Crystals that contain oxygen: effective hole mass and effective electron mass

The values in the table come from PBEsol calculations in CP2K and give the effective hole mass and effective electron mass of 9 crystals that contain oxygen.

```
crystal    structure  hole mass (mₑ)  electron mass (mₑ)
LuScO3          P3m1           0.838                0.97
BaTiO3           R3m           1.487                1.13
ScAlO3          R-3c           0.896                1.94
Mg2HfTiO6     P4/mmm           1.578                0.27
BaSr2O3         Cmcm           0.763                0.68
Al2GaInO6         Cm           3.537                0.29
HfO2          P2_1/c           2.167                1.23
CrMoO6          Amm2           1.470                0.86
ZrSiO4      P2_12_12           1.479                0.94
```

In this table, the effective hole mass does not follow the effective electron mass in any clear way.